### Survey of band gap, effective electron mass and volume per atom in crystals of space group P2

For this screening we calculated the band gap, effective electron mass and volume per atom of 8 crystals of space group P2 using r2SCAN as implemented in VASP, and the results are collected in the table. Calculations like these don't tell us whether all of these crystals can actually be made, and some of them exist only on paper.

| crystal | band gap (eV) | electron mass (mₑ) | volume per atom (Å³) |
|---|---|---|---|
| In8As5P3 | 0.418 | 0.030 | 27.419 |
| Ga8As5P3 | 1.436 | 0.080 | 21.754 |
| Al8As5P3 | 1.741 | 0.311 | 21.928 |
| V2GaInO8 | 1.915 | 2.201 | 10.368 |
| Si2GeSn3O12 | 3.148 | 0.479 | 15.786 |
| Nb2GaInO8 | 3.644 | 1.388 | 11.389 |
| LuYTaNbO8 | 4.013 | 3.856 | 12.071 |
| ZrHf2GeO8 | 4.414 | 1.201 | 13.082 |

As a rule, though not without exceptions, a crystal with a larger effective electron mass in this table has a smaller volume per atom. Compare Al8As5P3 with Ga8As5P3: the effective electron mass is larger for Al8As5P3 (0.311 mₑ against 0.080 mₑ), while the volume per atom is larger (21.928 Å³ against 21.754 Å³). At the top of the range, the volume per atom of In8As5P3 is largest, at 27.419 Å³. At the bottom sits V2GaInO8, with 10.368 Å³. Splitting the table helps here: crystals that contain oxygen (5 of them) average 12.539 Å³ in volume per atom, the remaining ones 23.700 Å³. Moving down a group does not change the volume per atom in one direction here: Al8As5P3 21.928 Å³, Ga8As5P3 21.754 Å³, In8As5P3 27.419 Å³.